# Films with (11-20) faces that contain germanium: ionisation energy and band gap

The table lists ionisation energy and band gap for 10 films with (11-20) faces that contain germanium, calculated with PBEsol in VASP. The calculations use structures relaxed with PBE.

```
crystal            crystal structure              film  ionisation energy (eV)  band gap (eV)
Ge(11-20)                   P6_3/mmc   6.1 Å, H-capped                   4.953          1.824
SiGe5(11-20)                    P3m1   6.0 Å, H-capped                   4.636          1.211
Si3Ge(11-20)                    P3m1  15.6 Å, H-capped                   4.395          0.804
GeSn2C(11-20)                   P3m1             7.9 Å                   4.509          0.343
Si4Ge2SnC3(11-20)                R3m             3.5 Å                   4.692          0.582
Si2GeSn(11-20)                   R3m   6.2 Å, H-capped                   4.760          1.339
GePb2C(11-20)                    R3m             4.1 Å                   4.454          0.455
SiGe2C(11-20)                   P3m1             7.2 Å                   4.731          0.174
ZnGeN2(11-20)                    R3m             9.7 Å                   5.405          0.282
SiGeC(11-20)                    P3m1            10.0 Å                   4.653          0.195
```

The ionisation energy is highest for ZnGeN2(11-20), at 5.405 eV, and lowest for Si3Ge(11-20), at 4.395 eV. The band gap and the ionisation energy show no clear relation in this table.